For 9 crystals of space group C2 I ran LDA calculations in GPAW to get the band gaps. The values are in the table. The crystal structures had been relaxed with HSE06 before these calculations. The mean atomic mass is fixed by the formula, so it is not part of the calculated results.

| crystal | mean atomic mass (u) | band gap (eV) |
|---|---|---|
| Na2BiSbO4 | 55.09 | 1.262 |
| Al3GaIn6P10 | 57.47 | 1.023 |
| CaCu2GeSe2S2 | 57.73 | 0.819 |
| Cu2GePbSe2S2 | 78.62 | 0.713 |
| MgCu2GeSe2S2 | 55.76 | 0.411 |
| Ga2Cu2Te3S | 85.17 | 0.240 |
| ZnSiSbAs | 72.54 | 0.217 |
| ZnCuAgSnSe4 | 83.92 | 0.000 |
| In2Ag2TeSe3 | 101.24 | 0.000 |

Where the mean atomic mass is higher, the band gap is usually smaller. The rule is not strict. CaCu2GeSe2S2 and MgCu2GeSe2S2 do not fit the trend: mean atomic mass 57.73 u against 55.76 u, yet band gap 0.819 eV against 0.411 eV, so the band gap of CaCu2GeSe2S2 is larger.